Computed density, density of states near the Fermi level and volume per atom of selected crystals that contain silver

Calculations with PBE in the unnamed plane-wave code supplied the density, density of states near the Fermi level and volume per atom shown below for 7 crystals that contain silver.

| crystal | density (g/cm³) | DOS within 0.2 eV of the Fermi level (states/eV per atom) | volume per atom (Å³) |
|---|---|---|---|
| CaY6Ag (P-6m2) | 4.563 | 1.9 | 30.996 |
| AgAsSe2 (R-3m) | 6.483 | 0.1 | 21.818 |
| NiAgSnSb (Pmn2_1) | 8.453 | 0.5 | 19.990 |
| In3Cu2Ag5 (Pm) | 8.739 | 0.3 | 19.207 |
| MnAg2Sn (Heusler) | 8.599 | 0.3 | 18.799 |
| AlAg6Sn (Pmm2) | 8.994 | 0.3 | 18.298 |
| Zn2AgAu (Heusler) | 11.238 | 0.2 | 16.091 |

A larger volume per atom generally goes with a lower density in this table, with some exceptions. Compared with MnAg2Sn, In3Cu2Ag5 has the larger volume per atom (19.207 Å³ against 18.799 Å³) and yet the higher density (8.739 g/cm³ against 8.599 g/cm³). Mean atomic mass divided by volume per atom gives the density. If mass is expressed in u and volume in Å³, the quotient multiplied by 1.6605 is the density in g/cm³.